## Comparing formation energy, mean nearest-neighbour distance and minimum optical phonon frequency across crystals that contain nickel

For 12 crystals that contain nickel, the formation energy, mean nearest-neighbour distance and minimum optical phonon frequency were calculated with PBE. The calculations were done in the unnamed code. The table shows the results.

| crystal | formation energy (eV/atom) | mean nearest-neighbour distance (Å) | min. optical phonon at Γ (cm⁻¹) |
|---|---|---|---|
| NiRu3 (Cmc2_1) | 0.09 | 2.6180 | 130 |
| FeNi2 (I4/mmm) | −0.05 | 2.5035 | 173 |
| Ni2RuSi6 (Immm) | −0.38 | 2.3666 | 118 |
| Al2NiB6 (R-3m) | −0.01 | 1.9239 | −98 |
| HfNi2 (cubic Laves) | −0.48 | 2.5917 | 85 |
| In2Ni3Sb2 (Cm) | −0.18 | 2.5969 | 87 |
| NiSnC (half-Heusler) | 1.23 | 2.4200 | −177 |
| Ni2Pt2Si3Ge (P4mm) | −0.40 | 2.3515 | 76 |
| Al5NiPt2Ru2 (P4mm) | −0.79 | 2.5734 | 61 |
| NiAuSn8 (C222) | −0.09 | 2.7574 | 39 |
| NiPdSn2 (Pmc2_1) | −0.35 | 2.6108 | 66 |
| NiSb3 (Im-3) | −0.14 | 2.5905 | 62 |

The minimum optical phonon frequency does not show a clear connection to the mean nearest-neighbour distance here. A negative entry in this table should be read as an imaginary frequency. If a structure has an imaginary frequency, it is not stable in this form.